Calculated Fermi velocity and density of states near the Fermi level are given for 7 crystals that contain cadmium. The calculations used LDA (VWN) and were run in FLEUR. The input structures were relaxed with PBEsol prior to this work. Mean atomic masses in the table are derived from the formulae, not from the calculations.

```
crystal                mean Fermi velocity (×10⁵ m/s)  mean atomic mass (u)  DOS within 0.2 eV of the Fermi level (states/eV per atom)
ZnCd2Ge (F-43m)                                 9.457                  90.7                                                       0.33
CdAu (CsCl type)                               15.324                 154.7                                                       0.25
ZnCdTeSe (R3m)                                  5.351                  96.1                                                       0.35
CdAuSb (half-Heusler)                           9.158                 143.7                                                       0.29
CaCdPd2 (Heusler)                               6.904                  91.3                                                       0.44
Cd2Pt (antifluorite)                           10.565                 140.0                                                       0.31
CdHgSb (half-Heusler)                           8.518                 144.9                                                       0.55
```

A higher Fermi velocity mostly goes with a lower density of states near the Fermi level in this set. A counterexample is CdHgSb against ZnCdTeSe: its Fermi velocity is higher (8.518 ×10⁵ m/s against 5.351 ×10⁵ m/s), but its density of states near the Fermi level of 0.55 states/eV per atom is higher than the 0.35 states/eV per atom of ZnCdTeSe. At the upper end of the Fermi velocity range is CdAu with 15.324 ×10⁵ m/s. At the lower end is ZnCdTeSe with 5.351 ×10⁵ m/s.